## Calculated volume per atom, effective hole mass and effective electron mass of crystals of space group Cm that contain antimony

For 10 crystals of space group Cm that contain antimony, the volume per atom, effective hole mass and effective electron mass were calculated with PBEsol in VASP and are given in the table. The formula alone determines the mean atomic mass given in the table.

```
crystal,mean atomic mass (u),volume per atom (Å³),hole mass (mₑ),electron mass (mₑ)
Ga3SbAsP,72.8,23.53,0.1,0.038
Ga5Sb2AsP2,72.9,23.70,0.1,0.038
Al6SbAs5,54.9,23.90,0.3,0.141
Al5In3Sb2As2P4,62.3,24.91,0.2,0.118
Al2In3SbAs4,82.0,27.16,0.1,0.029
Al3Ga2Sb4As,78.2,27.73,0.1,0.052
Al5GaSb6,77.9,29.22,0.1,0.102
Mg2ZnAl3Sb3Te3,78.6,30.38,0.2,0.100
Al2InSb3,89.0,30.95,0.1,0.144
Sc2Al2GaSb5,82.2,31.16,0.4,0.703
```

The largest volume per atom in the table belongs to Sc2Al2GaSb5 (31.16 Å³), the smallest to Ga3SbAsP (23.53 Å³). On the whole, sorting by mean atomic mass also sorts by volume per atom, with some departures.

An exception: Ga3SbAsP, with mean atomic mass 72.8 u, has a volume per atom of 23.53 Å³, while Al6SbAs5, with mean atomic mass 54.9 u, has 23.90 Å³. So Ga3SbAsP has the higher mean atomic mass, but its volume per atom is smaller. For the 6 crystals that contain arsenic, the mean volume per atom is 25.16 Å³, against 30.43 Å³ for the others.